Films that contain lead: calculated mean nearest-neighbour distance and surface energy

All entries in the table below, the mean nearest-neighbour distance and surface energy of 14 films that contain lead, are results of calculations with SevenNet-0 performed in SevenNet.

```
crystal	crystal structure	film	mean nearest-neighbour distance (Å)	surface energy (J/m²)
Ti3Pb(0001)	P6_3/mmc	9.5 Å	2.833	1.139
Sc2Pb(10-10)	P6_3/mmc	13.3 Å	3.030	1.048
Ca2PbO4(010)	Pbam	14.6 Å	2.230	0.968
YGaPb(10-10)	P-62m	19.9 Å	2.952	0.706
Ba2PbO4(001)	I4/mmm	6.6 Å	2.386	0.529
PtPb(10-10)	NiAs type	7.5 Å	2.820	0.486
Mg2Pb(110)	antifluorite	19.6 Å	2.978	0.461
SrPbF4(11-20)	R-3m	8.3 Å	2.403	0.393
LaPb3(111)	Cu3Au type	5.7 Å	3.214	0.368
Fe2RuPb(110)	Heusler	8.7 Å	2.488	0.282
PbTe(110)	rock salt	11.4 Å	3.163	0.258
SiGePb4(101)	P4/mmm	16.6 Å	3.050	0.251
Sn4Pb2Te3Se3(110)	P2/m	7.6 Å	2.864	0.211
Pb3Se2S(010)	Immm	6.0 Å	2.789	0.100
```

No clear connection between the mean nearest-neighbour distance and the surface energy emerges from these data. It is instructive to look at Ti3Pb(0001) and Sn4Pb2Te3Se3(110). Their mean nearest-neighbour distance hardly differs (2.833 Å, 2.864 Å), but the surface energy of Ti3Pb(0001) is 1.139 J/m² and that of Sn4Pb2Te3Se3(110) is 0.211 J/m². The surface energy spans a range from 0.100 J/m² for Pb3Se2S(010) to 1.139 J/m² for Ti3Pb(0001).